Table of mean nearest-neighbour distance, elastic constant C44 and formation energy for crystals that contain sulfur

We calculated the mean nearest-neighbour distance, elastic constant C44 and formation energy of 9 crystals that contain sulfur. The method was PBEsol, and the program was Quantum ESPRESSO 7.5.

| crystal | structure | mean nearest-neighbour distance (Å) | C44 (GPa) | formation energy (eV/atom) |
|---|---|---|---|---|
| Cd2TeS | P3m1 | 2.600 | 12 | -0.4484 |
| MgCd2TeS2 | P3m1 | 2.560 | 12 | -0.7222 |
| PdS | P4_2/mmc | 2.314 | 13 | -0.4026 |
| Cd4Se3S | P3m1 | 2.594 | 13 | -0.5678 |
| MgHgS2 | P3m1 | 2.479 | 14 | -0.7921 |
| ScInS2 | R3m | 2.691 | 24 | -1.3474 |
| Zn3BeS4 | P3m1 | 2.233 | 32 | -0.8583 |
| Sc2SeSO | P6_3mc | 2.374 | 35 | -2.3549 |
| Sr2MgSO6 | Fm-3m | 1.922 | 123 | -2.3065 |

Crystals with a higher elastic constant C44 mostly have a lower formation energy. There are exceptions. Compare PdS and MgCd2TeS2: elastic constant C44 13 GPa and 12 GPa, formation energy -0.4026 eV/atom and -0.7222 eV/atom. Here the crystal with the higher elastic constant C44 has the higher formation energy, against the trend.